### Formation energy and mean nearest-neighbour distance for a set of crystals that contain germanium

Below are the formation energy and mean nearest-neighbour distance for 9 crystals that contain germanium, calculated with rev-vdW-DF2 as implemented in VASP.

```
crystal        structure  formation energy (eV/atom)  mean nearest-neighbour distance (Å)
Si3Ge2C5             R3m                        0.46                               1.8146
Hf2Si3GeC4           R3m                       -0.07                               2.0062
Al4GeC2              R3m                        0.08                               2.1349
GePbCS              P3m1                        0.40                               2.1644
Si5Ge3PbC3          P3m1                        0.17                               2.2100
Ge7Sn               Amm2                        0.03                               2.5197
GeS          zinc blende                       -0.03                               2.6230
GeBiSbSe4             Cm                       -0.29                               2.7865
Ge2BiSb3Te8          R3m                       -0.13                               3.0068
```

Si3Ge2C5 has the highest formation energy in the table at 0.46 eV/atom, while GeBiSbSe4 has the lowest at -0.29 eV/atom. The formation energy and the mean nearest-neighbour distance broadly run against each other here: where the first is higher, the second is usually smaller. The trend breaks for Si5Ge3PbC3 relative to Hf2Si3GeC4, where a higher formation energy (0.17 eV/atom rather than -0.07 eV/atom) comes with a mean nearest-neighbour distance that is larger, namely 2.2100 Å rather than 2.0062 Å.